Each row is one of 12 crystals that contain titanium. The columns hold volume per atom, Fermi velocity and density of states near the Fermi level. The values come from r2SCAN calculations run in the unnamed plane-wave code.

```
crystal  structure  volume per atom (Å³)  mean Fermi velocity (×10⁵ m/s)  DOS within 0.2 eV of the Fermi level (states/eV per atom)
TiNi        P2_1/m                 13.51                             2.6                                                      0.488
Zr2TiZn     P4/mmm                 19.53                             2.8                                                      1.134
TiWGe          R3m                 15.97                             3.3                                                      0.853
TiCo2Mo       Cmmm                 12.71                             3.6                                                      0.995
LiTiS2       P-3m1                 15.87                             3.6                                                      0.535
TiCrCN         R3m                  9.42                             3.7                                                      0.360
TiMoN          R3m                 12.14                             4.2                                                      0.492
LiTiO2       P-3m1                  9.17                             4.3                                                      0.356
TiAl3         Cmmm                 15.96                             4.8                                                      0.490
TiNbC2       P-3m1                 11.32                             5.2                                                      0.327
TiWN          P3m1                 12.09                             5.5                                                      0.416
TiC2        P6/mmm                  7.87                             5.8                                                      0.262
```

Crystals with a larger volume per atom mostly have a higher density of states near the Fermi level as well. Compare TiAl3 with TiCo2Mo. The volume per atom of TiAl3, 15.96 Å³, is larger than the 12.71 Å³ of TiCo2Mo. The density of states near the Fermi level of TiAl3, 0.490 states/eV per atom, is lower than the 0.995 states/eV per atom of TiCo2Mo. This goes against the tendency. The volume per atom ranges from 7.87 Å³ for TiC2 to 19.53 Å³ for Zr2TiZn. For the 3 crystals that contain carbon, the volume per atom averages 9.54 Å³. For all others it averages 14.11 Å³.